Here are 9 crystals of space group R3m with their maximum zone-centre phonon frequency without LO shift, band gap and minimum optical phonon frequency, all calculated with LDA in SIESTA 5.4.2.

| crystal | max. phonon at Γ, no LO shift (cm⁻¹) | band gap (eV) | min. optical phonon at Γ (cm⁻¹) |
|---|---|---|---|
| InSe | 233.71 | 0.2 | 40.1 |
| MgCdSe2 | 295.61 | 1.4 | 41.8 |
| Zn2SeS | 318.47 | 1.6 | 56.5 |
| InTlP2 | 322.20 | 0.0 | 43.1 |
| AlSbP2 | 483.95 | 0.0 | 47.7 |
| MgPbSeC | 512.15 | 0.0 | 75.4 |
| ScZnGaO4 | 672.87 | 2.6 | 101.6 |
| MoO2 | 732.29 | 0.6 | 490.8 |
| TaSiC2 | 744.12 | 0.0 | 140.3 |

Compare Zn2SeS and InTlP2. Their maximum zone-centre phonon frequency without LO shift is nearly equal, 318.47 cm⁻¹ against 322.20 cm⁻¹, yet the band gap is 1.6 eV for the one and 0.0 eV for the other. I see no clear relation between the maximum zone-centre phonon frequency without LO shift and the band gap in this table.